The table below gives the Poisson's ratio, bulk modulus and lattice parameter a of 6 crystals of space group Fm-3m that contain rhodium, all calculated with PBEsol in VASP.

\begin{tabular}{lrrr}
\hline
crystal & Poisson's ratio & bulk modulus (GPa) & a (Å) \\
\hline
TiRh7 & 0.2531 & 278.9 & 7.576 \\
Rh7W & 0.2580 & 307.5 & 7.598 \\
TiTaRh6 & 0.2574 & 277.6 & 7.648 \\
K2NaRhF6 & 0.2842 & 48.1 & 8.346 \\
NaTl2RhF6 & 0.3207 & 50.5 & 8.461 \\
Rb2NaRhF6 & 0.2704 & 45.9 & 8.467 \\
\hline
\end{tabular}

Of all the crystals here, Rb2NaRhF6 has the largest lattice parameter a (8.467 Å) and TiRh7 the smallest (7.576 Å). If you compare two crystals, the one with the higher bulk modulus usually has the smaller lattice parameter a. Rh7W goes against this: its bulk modulus is higher than that of TiRh7 (307.5 GPa against 278.9 GPa), yet its lattice parameter a is larger (7.598 Å against 7.576 Å). The mean lattice parameter a is 8.425 Å for the 3 crystals that contain sodium and 7.607 Å for all the others.

Bear in mind that these calculations say nothing about whether every one of these crystals can be made. Some are known only as predictions.